For 9 crystals of two elements, the densities were computed at the RPBE level with VASP 6.6.1. The values are given in the table. Values of the mean atomic mass were taken from the formula of each crystal rather than from the calculations.

```
crystal,structure,density (g/cm³),mean atomic mass (u)
AuW,zinc blende,12.59,190.4
HfN,zinc blende,10.63,96.2
PtS,P4_2/mmc,9.70,113.6
PbS,rock salt,7.07,119.6
PbS,P4/nmm,7.07,119.6
GaSb,zinc blende,5.12,95.7
CaO,R-3m,3.17,28.0
CaS,rock salt,2.47,36.1
LiF,rock salt,2.44,13.0
```

The data showed a general tendency for the mean atomic mass to be higher where the density was higher. The comparison of HfN with PbS (rock salt) ran counter to this: a density of 10.63 g/cm³ against 7.07 g/cm³ came with a mean atomic mass of 96.2 u against 119.6 u, so the mean atomic mass of HfN was lower. PbS (rock salt) had heavier atoms than HfN but was nevertheless less dense. The reason was the volume per atom, which was 28.10 Å³ for PbS (rock salt) and 15.04 Å³ for HfN. Density being mean atomic mass over volume per atom, the larger volume outweighed the heavier atoms. Among these crystals, the density was highest for AuW, with 12.59 g/cm³, and lowest for LiF, with 2.44 g/cm³.